Here we collect 9 crystals of space group Pm that contain germanium. For each one the table gives the mean nearest-neighbour distance, lattice parameter b and density of states near the Fermi level, calculated with WC using SIESTA 5.4.2.

```
crystal      mean nearest-neighbour distance (Å)  b (Å)  DOS within 0.2 eV of the Fermi level (states/eV per atom)
Co2Ni2Si3Ge                                 2.28  3.173                                                      0.368
Co2Pt2Si3Ge                                 2.31  3.404                                                      0.255
Ni2Pd2Si3Ge                                 2.36  3.409                                                      0.304
Ni2Pt2Si3Ge                                 2.34  3.485                                                      0.261
NiPtSiGe                                    2.37  3.531                                                      0.352
Pd2Pt2Si3Ge                                 2.44  3.556                                                      0.278
Pt4Si3Ge                                    2.45  3.629                                                      0.240
NiPdPt2Ge4                                  2.45  3.630                                                      0.300
TiCoNi2Ge4                                  2.41  3.747                                                      0.665
```

- On the whole, a larger mean nearest-neighbour distance goes with a larger lattice parameter b in this table. Expect some exceptions.
- Compare Pt4Si3Ge with TiCoNi2Ge4: Pt4Si3Ge has a larger mean nearest-neighbour distance (2.45 Å versus 2.41 Å), and still its lattice parameter b of 3.629 Å is smaller than the 3.747 Å of TiCoNi2Ge4.
- TiCoNi2Ge4 comes out on top in lattice parameter b, at 3.747 Å, while Co2Ni2Si3Ge sits at the bottom with 3.173 Å.